# A survey of crystals that contain oxygen by calculated mean nearest-neighbour distance, minimum direct gap and density

The table below collects the calculated mean nearest-neighbour distance, minimum direct gap and density of 7 crystals that contain oxygen, obtained with rSCAN in VASP. Only the mean atomic mass was not calculated, since it follows directly from the formula.

| crystal | structure | mean nearest-neighbour distance (Å) | minimum direct gap (eV) | mean atomic mass (u) | density (g/cm³) |
|---|---|---|---|---|---|
| AlAsO4 | P3_221 | 1.6911 | 4.963 | 27.65 | 3.3 |
| CaSnO3 | cubic perovskite | 2.1749 | 3.621 | 41.36 | 5.3 |
| Sc2O3 | P-3m1 | 2.1024 | 4.405 | 27.58 | 4.2 |
| HfGeO4 | I-4m2 | 1.9195 | 4.104 | 52.52 | 7.2 |
| HgPt3O6 | Cmmm | 2.0403 | 0.338 | 88.18 | 12.2 |
| ZrTi2Pb3O9 | P4/mmm | 2.1274 | 1.938 | 63.50 | 8.2 |
| ScNbO4 | P-4m2 | 2.0072 | 2.562 | 33.64 | 5.3 |

- Between HgPt3O6 and AlAsO4 lies the full spread in minimum direct gap, from 0.338 eV to 4.963 eV.
- As a rule, the minimum direct gap tends to be smaller where the density is higher.
- For HfGeO4, the density of 7.2 g/cm³ exceeds the 5.3 g/cm³ of ScNbO4, yet its minimum direct gap is larger, 4.104 eV against 2.562 eV, contrary to the trend.